Values of bulk modulus, shear modulus and volume per atom for a set of crystals of two elements

Here are 15 crystals of two elements with their bulk modulus, shear modulus and volume per atom, calculated with optB88-vdW using CP2K 2026.2. Only the mean atomic mass is not a result of the calculations, since it follows from the formula.

```
crystal	bulk modulus (GPa)	shear modulus (GPa)	volume per atom (Å³)	mean atomic mass (u)
Ge3N4 (Fd-3m)	195	153.38	10.4	39.1
LaH2 (fluorite)	70	34.78	15.0	47.0
ZnS (rock salt)	88	47.03	16.8	48.7
SiGe (R-3m)	71	55.44	22.1	50.4
SnS2 (CdI2 type)	37	22.27	23.5	60.9
AlAg3 (Cu3Au type)	91	25.18	17.4	87.6
Te2S (Fmmm)	47	17.73	31.1	95.8
TaP (I4_1md)	201	116.52	16.0	106.0
HfSe2 (P6_3/mmc)	37	17.00	25.8	112.1
HfSe2 (Pa-3)	89	35.54	24.1	112.1
PdTe (NiAs type)	92	20.42	22.9	117.0
HfZn (CsCl type)	115	45.25	18.0	121.9
LaAg (CsCl type)	53	13.91	28.3	123.4
TaNb (CsCl type)	182	42.04	18.1	136.9
ScPt3 (Cu3Au type)	202	93.46	16.1	157.5
```

There is a tendency for a higher shear modulus to come with a smaller volume per atom. SiGe and LaH2 go the other way. The shear modulus is 55.44 GPa for SiGe and 34.78 GPa for LaH2, so higher for SiGe, but the volume per atom of SiGe is larger, 22.1 Å³ against 15.0 Å³. In terms of shear modulus, the range runs from 13.91 GPa for LaAg up to 153.38 GPa for Ge3N4.